# Computed values of longitudinal speed of sound and transverse speed of sound for crystals of space group P-4m2

Calculated values of the longitudinal speed of sound and transverse speed of sound are given below for 11 crystals of space group P-4m2. They were obtained with r2SCAN, using GPAW.

| crystal | longitudinal speed of sound (km/s) | transverse speed of sound (km/s) |
|---|---|---|
| Li2Zn2SbP | 4.913 | 2.99 |
| Al3CuAs2S2 | 6.110 | 3.33 |
| Al4As3P | 6.472 | 3.70 |
| Si3Ge | 7.542 | 4.57 |
| TlCuS2 | 3.914 | 1.89 |
| Li2Ga2SiGe | 5.558 | 3.44 |
| TlCuTe2 | 3.115 | 1.58 |
| AlInP2 | 6.067 | 3.37 |
| Li2Mg2BiAs | 4.451 | 2.73 |
| GaAgSe2 | 3.836 | 1.77 |
| HgCdSe2 | 3.238 | 1.46 |

The values of the transverse speed of sound extend from 1.46 km/s, obtained for HgCdSe2, up to 4.57 km/s, obtained for Si3Ge. The transverse speed of sound and the longitudinal speed of sound are broadly related in the same sense, a higher transverse speed of sound usually going with a higher longitudinal speed of sound. An exception is provided by Li2Ga2SiGe and Al3CuAs2S2. The transverse speed of sound is higher for Li2Ga2SiGe, at 3.44 km/s compared with 3.33 km/s, yet the longitudinal speed of sound of Li2Ga2SiGe is lower, at 5.558 km/s compared with 6.110 km/s. Averaged over the 3 crystals that contain aluminium, the transverse speed of sound amounts to 3.47 km/s. For the rest of the table the corresponding mean is 2.55 km/s.